### Films that contain oxygen: calculated ionisation energy and band gap

Calculations with r2SCAN in VASP 6.6.1 supply the ionisation energy and band gap of 16 films that contain oxygen, and the table collects the results. Before these calculations, the crystal structures had been relaxed with a different method, namely PBEsol.

| crystal | crystal structure | film | ionisation energy (eV) | band gap (eV) |
|---|---|---|---|---|
| CO2(001) | P4_12_12 | 4.2 Å | 9.66 | 5.974 |
| SiGeO4(010) | P2_1/c | 8.7 Å | 8.97 | 3.588 |
| SiO2(001) | P4_12_12 | 10.6 Å | 8.41 | 4.271 |
| Hf2Ti2SO7(100) | – | 8 Å, S at the surface | 7.65 | 3.282 |
| CaSb2O6(11-20) | P-31m | 7.9 Å | 7.50 | 2.178 |
| GeO2(001) | rutile | 11.6 Å | 7.31 | 1.274 |
| Al2O3(11-20) | R-3c | 9.6 Å | 7.26 | 3.951 |
| LiAlO2(001) | P4_12_12 | 9.4 Å | 6.62 | 4.491 |
| CdO(11-20) | wurtzite | 3.6 Å | 6.21 | 1.585 |
| HfO2(001) | I4_1/amd | 10.5 Å | 6.16 | 4.159 |
| PtGeO3(010) | Cc | 5.9 Å | 6.15 | 0.664 |
| AlIn2Cu3O6(100) | – | 14 Å, O at the surface | 5.90 | 0.450 |
| Bi2SeO2(101) | I4/mmm | 11.1 Å | 4.74 | 1.750 |
| AlInCu2O4(11-20) | R-3m | 7.7 Å | 4.48 | 0.513 |
| Ti3Ta2O10(001) | – | 7 Å, Ta at the surface | 3.59 | 0.274 |
| LiNbO2(11-20) | P6_3/mmc | 5.8 Å | 2.74 | 0.181 |

The table suggests that the ionisation energy follows the band gap in the same direction, so that a larger band gap generally goes along with a higher ionisation energy. Compare LiAlO2(001) with SiGeO4(010): LiAlO2(001) has the larger band gap, 4.491 eV against 3.588 eV, while its ionisation energy of 6.62 eV is lower than the 8.97 eV of SiGeO4(010). The two ends of the table in band gap are CO2(001), with 5.974 eV, and LiNbO2(11-20), with 0.181 eV, the former having the largest band gap and the latter the smallest band gap.